### Computed density of states near the Fermi level, distance to the site's neighbours and substitution energy across lithium-doped crystals

Calculations with r2SCAN in VASP give the density of states near the Fermi level, distance to the site's neighbours and substitution energy of 11 lithium-doped crystals, collected in the table below.

```
crystal  crystal structure                      defect  DOS within 0.4 eV of the Fermi level (states/eV per atom)  mean distance to neighbours (Å)  substitution energy (eV)
LaMgNi4              F-43m  Li-doped, cell of 24 atoms                                                      0.756                            2.963                      0.06
CuAu3           Cu3Au type  Li-doped, cell of 32 atoms                                                      0.280                            2.843                     -1.41
Ta3Nb                Fm-3m  Li-doped, cell of 32 atoms                                                      1.182                            2.807                      1.52
GaFe             CsCl type  Li-doped, cell of 32 atoms                                                      0.777                            2.667                     -0.52
Cu4Pd               P4_2/m  Li-doped, cell of 40 atoms                                                      0.295                            2.611                     -0.48
Al2Cu               I4/mcm  Li-doped, cell of 24 atoms                                                      0.325                            2.545                      0.67
ZnCu             CsCl type  Li-doped, cell of 32 atoms                                                      0.249                            2.540                      0.02
MgHfB4                Pmmm  Li-doped, cell of 24 atoms                                                      0.214                            2.488                      0.22
CdO              rock salt  Li-doped, cell of 32 atoms                                                      0.423                            2.343                      0.14
SnC                   R-3m  Li-doped, cell of 28 atoms                                                      0.149                            2.252                     -0.69
Si7C                 P-43m  Li-doped, cell of 32 atoms                                                      0.158                            2.025                      0.89
```

Where the density of states near the Fermi level is higher, the distance to the site's neighbours is mostly larger too. Not every pair fits. With a density of states near the Fermi level of 0.423 states/eV per atom, Li-doped CdO is ahead of Li-doped CuAu3 at 0.280 states/eV per atom, but its distance to the site's neighbours of 2.343 Å is smaller than the 2.843 Å of Li-doped CuAu3. Li-doped LaMgNi4 tops the list for distance to the site's neighbours with 2.963 Å, while Li-doped Si7C comes last with 2.025 Å.